**Computed density of states near the Fermi level and maximum shift of a host atom for a set of point defects in crystals that contain palladium**

The following table reports the density of states near the Fermi level and maximum shift of a host atom of 9 point defects in crystals that contain palladium. All values were computed at the PBEsol level with VASP.

```
crystal    crystal structure                                                       defect  DOS within 0.4 eV of the Fermi level (states/eV per atom)  max. shift of a host atom (Å)
Pd2Si                  P-62m            Pd-on-Si antisite (site 1 of 2), cell of 27 atoms                                                      0.344                           0.77
Al3Pd5                  Pbam  Al-on-Pd antisite (next to 6 Al and 7 Pd), cell of 32 atoms                                                      0.341                           0.24
CoPdO2                  R-3m                                  O vacancy, cell of 27 atoms                                                      0.419                           0.19
CoNiPdSi6               P3m1                          Pd-on-Co antisite, cell of 36 atoms                                                      0.241                           0.17
YAlPd                  P-62m          Pd vacancy (next to 3 Al and 6 Y), cell of 26 atoms                                                      0.687                           0.11
PdSbSe                 P2_13                                 Sb vacancy, cell of 23 atoms                                                      0.462                           0.10
SrPd2            cubic Laves                             H interstitial, cell of 25 atoms                                                      0.450                           0.09
ZnPd6Pb               P4/mmm                          Pd-on-Pb antisite, cell of 32 atoms                                                      0.889                           0.06
SrPd3O4                Pm-3n                                 Sr vacancy, cell of 31 atoms                                                      0.499                           0.05
```

The maximum shift of a host atom is largest for the Pd-on-Si antisite in Pd2Si (0.77 Å) and smallest for the Sr vacancy in SrPd3O4 (0.05 Å). The data indicate an inverse tendency: where the maximum shift of a host atom is larger, the density of states near the Fermi level is mostly lower. An exception is the Pd-on-Si antisite in Pd2Si: its maximum shift of a host atom (0.77 Å) is larger than that of the Pd-on-Co antisite in CoNiPdSi6 (0.17 Å), yet its density of states near the Fermi level (0.344 states/eV per atom) is higher than that of the Pd-on-Co antisite in CoNiPdSi6 (0.241 states/eV per atom).